## Computed net spin moments per atom across crystals that contain iron

Using FLEUR MaX-R8.1 with LDA, the net spin moments per atom were calculated for 14 crystals that contain iron, and the table below gives the values. Structural relaxation had already been done with PBEsol, and the calculations use those structures. No calculation is needed for the mean atomic mass, which is given by the formula.

\begin{tabular}{lrrr}
\hline
crystal & structure & net moment per atom (μB) & mean atomic mass (u) \\
\hline
TiFe2PbO6 & R3 & 0.0 & 46.28 \\
ZnAlFe2Co4 & P4/mmm & 1.1 & 54.97 \\
MnFe3 & P4/mmm & 1.7 & 55.62 \\
Fe2CoNi & P4/mmm & 1.9 & 57.33 \\
FeCoNi & I4mm & 1.5 & 57.82 \\
Fe2PI & R-3m & 0.4 & 67.39 \\
VCdFe2 & Heusler & 0.2 & 68.76 \\
CrInFeCu & P4mm & 1.1 & 71.55 \\
InFeCo2 & Heusler & 1.3 & 72.13 \\
MnFe2Ni5Pd4 & Pmm2 & 1.1 & 73.81 \\
Fe4Co3Pt & P4/mmm & 2.0 & 74.41 \\
MnFeCo3Pd3 & Amm2 & 1.5 & 75.86 \\
HfFe2 & cubic Laves & 0.8 & 96.73 \\
FePb & P2\_13 & 1.0 & 131.52 \\
\hline
\end{tabular}

At one end of the range lies Fe4Co3Pt, with a net spin moment per atom of 2.0 μB. At the other lies TiFe2PbO6, with 0.0 μB. No clear relation between mean atomic mass and net spin moment per atom appears in this table.